# Crystals of space group C2/m that contain oxygen and their Poisson's ratio, electronic permittivity and Young's modulus

This table lists Poisson's ratio, electronic permittivity and Young's modulus for 12 crystals of space group C2/m that contain oxygen, all calculated with PBEsol in VASP.

| crystal | Poisson's ratio | electronic relative permittivity | Young's modulus (GPa) |
|---|---|---|---|
| Sc2Si2O7 | 0.31 | 3.596 | 190.0 |
| HfGeO4 | 0.40 | 3.957 | 95.4 |
| Zn2AlGa2InO8 | 0.30 | 4.155 | 207.8 |
| CaZnO2 | 0.29 | 4.507 | 158.9 |
| MgTiO3 | 0.31 | 4.552 | 179.2 |
| Sc2O3 | 0.34 | 4.692 | 154.0 |
| Mg2TiGeO6 | 0.30 | 4.834 | 206.1 |
| LaY2Cu3O6 | 0.38 | 5.008 | 88.3 |
| Al2InCu3O6 | 0.33 | 5.552 | 171.7 |
| Al2GaCu3O6 | 0.31 | 5.733 | 196.8 |
| ScGa2Cu3O6 | 0.35 | 6.053 | 143.1 |
| AlCu3Rh2O6 | 0.36 | 8.950 | 149.8 |

Zn2AlGa2InO8 has the highest Young's modulus here, 207.8 GPa. At the other end is LaY2Cu3O6, with 88.3 GPa. Crystals with a higher Young's modulus mostly have a lower Poisson's ratio. It doesn't hold for Al2GaCu3O6 compared with CaZnO2. Its Young's modulus is higher (196.8 GPa against 158.9 GPa), yet its Poisson's ratio, at 0.31, is higher than that of CaZnO2, at 0.29.